**Table of density and volume per atom for crystals that contain carbon**

Calculations with PET-OMat-S in UPET 0.3.1 gave the density and volume per atom listed here for 7 crystals that contain carbon. The mean atomic mass needed no calculation beyond the formula.

```
crystal,structure,density (g/cm³),mean atomic mass (u),volume per atom (Å³)
TiSi6C7,R3m,3.3,21,10.88
YB2C2,P4/mbm,4.4,27,10.23
NbAlC2,P3m1,4.9,36,12.28
ZrNbCN,I4_1md,7.3,53,11.89
Zr3HfC4,C2/m,8.0,63,12.92
HfC,P6_3mc,10.0,95,15.86
Hf2SiC,Pmmn,10.5,99,15.75
```

Sorted by density, the crystals stood in exactly the same order as sorted by mean atomic mass, with no exception. Taken as a group, the 3 crystals that contain hafnium averaged 9.5 g/cm³ in density, the remaining ones 5.0 g/cm³. Hf2SiC had the highest density, 10.5 g/cm³, and TiSi6C7 the lowest, 3.3 g/cm³.